## Calculated volume per atom and bulk modulus of crystals that contain aluminium

The following data cover 17 crystals that contain aluminium. For each crystal they give the volume per atom and bulk modulus, calculated with MACE-MPA-0 in MACE 0.3.16.

| crystal | volume per atom (Å³) | bulk modulus (GPa) |
|---|---|---|
| Li2Al2Se3S (Pm) | 22.9 | 34 |
| AlGaInSb3 (Cm) | 31.8 | 47 |
| Al3Ga4InSb8 (P3m1) | 30.5 | 49 |
| Al2GaIn3Sb4As2 (C2) | 24.5 | 50 |
| Li2AlAuAs2 (R3m) | 18.8 | 56 |
| AlGa2SbAs2 (I-4m2) | 25.4 | 59 |
| Al4Ga (C2/m) | 16.7 | 78 |
| BaZrAl4Au4 (P4mm) | 20.7 | 79 |
| AlFeBi2O6 (R3) | 12.4 | 105 |
| Al2CS (P-4m2) | 15.3 | 115 |
| Al5Ga5As2C6 (P3m1) | 14.1 | 117 |
| AlGaHg2O4 (P-3m1) | 13.2 | 124 |
| TiAl3 (I4/mmm) | 15.6 | 127 |
| NbAl (P4/mmm) | 16.9 | 191 |
| Al7NiPt2Ru4 (P4mm) | 13.6 | 197 |
| AlNiRu (P3m1) | 12.9 | 201 |
| ZrHfAlN3 (P3m1) | 11.0 | 224 |

In most cases, a larger volume per atom goes with a lower bulk modulus. The trend does not hold for NbAl relative to AlFeBi2O6. The volume per atom is larger for NbAl (16.9 Å³) than for AlFeBi2O6 (12.4 Å³). The bulk modulus of NbAl (191 GPa) is nonetheless higher than that of AlFeBi2O6 (105 GPa). Al4Ga and NbAl have nearly the same volume per atom, 16.7 Å³ and 16.9 Å³. Their bulk moduli differ clearly, at 78 GPa and 191 GPa. A mean bulk modulus of 51 GPa is found for the 4 crystals that contain antimony. The other crystals give a mean of 127 GPa.